## Crystals that contain ruthenium: net spin moment per atom and density of states near the Fermi level

The table below lists the net spin moment per atom and density of states near the Fermi level of 7 crystals that contain ruthenium, all calculated with revPBE in GPAW 26.7.0. Before these calculations, the structures were relaxed with PBEsol, which is a different method from the one used for the values here.

```
crystal      structure  net moment per atom (μB)  DOS within 0.2 eV of the Fermi level (states/eV per atom)
IrRu              Cmmm                     0.432                                                      1.478
Co2NiCu2Ru3       C222                     0.372                                                      1.350
Ru3Si            Fm-3m                     0.415                                                      1.283
AgRu              Cmmm                     0.371                                                      1.197
NiIrRuGe          P4mm                     0.371                                                      0.958
NbRuO4            Cmmm                     0.063                                                      0.660
MnRuAs           P-62m                     1.327                                                      0.453
```

In this table the net spin moment per atom and the density of states near the Fermi level show no clear relation to each other. The net spin moment per atom is largest for MnRuAs (1.327 μB) and smallest for NbRuO4 (0.063 μB).